**Electronic permittivity and band gap for a set of crystals of three elements**

Each row is one of 11 crystals of three elements. The columns give the electronic permittivity and band gap. These were calculated in the unnamed code with r2SCAN+D3(BJ)-ATM. The structures come from an earlier relaxation with r2SCAN.

| crystal | electronic relative permittivity | band gap (eV) |
|---|---|---|
| SiGeO4 (P2) | 2.637 | 5.1 |
| Sc2Ge2O7 (C2/m) | 3.577 | 5.1 |
| AcClO (P4/nmm) | 3.770 | 4.8 |
| LuYO3 (C2/m) | 4.166 | 4.7 |
| Zr3HfO8 (C222) | 4.059 | 4.6 |
| HfTiO4 (Pmc2_1) | 3.438 | 3.2 |
| Ge2SiN4 (Cc) | 4.958 | 3.2 |
| Zn2SeS (I-42d) | 5.914 | 2.2 |
| Ga2TeSe2 (I4_1md) | 6.251 | 2.1 |
| LaNbS4 (I4_1/a) | 7.609 | 1.6 |
| ScCuS2 (I-42d) | 7.553 | 1.3 |

Split the table into the 6 crystals that contain oxygen and the rest. The mean band gap is 4.6 eV for the first group and 2.1 eV for the second. The band gap and the electronic permittivity tend to move in opposite directions. A larger band gap mostly goes with a lower electronic permittivity. LuYO3 is an exception. Its band gap is larger than that of HfTiO4 (4.7 eV against 3.2 eV). But its electronic permittivity is higher: 4.166 against 3.438.